We start with 12 films with (10-10) faces. Their mean nearest-neighbour distance and surface energy were calculated with PET-OMat-S in UPET, and the table shows the results.

```
crystal	crystal structure	film	mean nearest-neighbour distance (Å)	surface energy (J/m²)
Tc(10-10)	hcp	14.1 Å	2.671	2.555
GaSb(10-10)	wurtzite	7.5 Å	2.650	0.389
CoAg(10-10)	R-3m	3.9 Å	2.495	1.149
NbS(10-10)	NiAs type	8.5 Å	2.468	0.822
Ni(10-10)	hcp	12.7 Å	2.442	2.059
CoCu(10-10)	NiAs type	8.5 Å	2.440	1.797
BeTe(10-10)	wurtzite	13.8 Å	2.408	0.371
NbCu(10-10)	NiAs type	6.9 Å	2.392	1.006
LuF3(10-10)	P-3m1	6.7 Å	2.155	0.309
Zr3CN2(10-10)	P-3m1	5.7 Å	2.100	2.518
Ti2O(10-10)	CdI2 type	5.2 Å	2.037	2.113
MgSiN2(10-10)	R-3m	6.5 Å	1.899	2.964
```

The mean nearest-neighbour distance is largest for Tc(10-10) (2.671 Å) and smallest for MgSiN2(10-10) (1.899 Å). In this table the mean nearest-neighbour distance and the surface energy show no clear relation to each other. NbS(10-10) and Ni(10-10) have nearly the same mean nearest-neighbour distance, 2.468 Å and 2.442 Å, but clearly different values of surface energy: 0.822 J/m² and 2.059 J/m².